The table lists 8 crystals of space group I4/mmm together with their formation energy and volume per atom. All values were calculated with PBE in VASP 6.6.1. We expect the densities to be slightly low. The reason is that PBE usually gives volumes slightly larger than measured.

| crystal | formation energy (eV/atom) | volume per atom (Å³) |
|---|---|---|
| MgIn2O4 | −1.463 | 12.00 |
| Dy2Mn6P5 | −0.794 | 14.06 |
| Al3W | −0.101 | 15.20 |
| NdCo2Si3 | −0.570 | 15.77 |
| EuCo2As2 | −0.677 | 16.93 |
| BaNi2Ge2 | −0.463 | 20.76 |
| Ba3Mn4Ge16 | −0.136 | 21.10 |
| Al3Sb2P | −0.014 | 21.53 |

- There is a general trend between the volume per atom and the formation energy. It is not strict, but a larger volume per atom mostly means a higher formation energy.
- EuCo2As2 and Al3W run against this tendency. Although EuCo2As2 has the larger volume per atom (16.93 Å³, compared with 15.20 Å³ for Al3W), its formation energy of −0.677 eV/atom is lower than the −0.101 eV/atom of Al3W.
- Of all the crystals, Al3Sb2P has the largest volume per atom, with 21.53 Å³. At the other end stands MgIn2O4, with 12.00 Å³.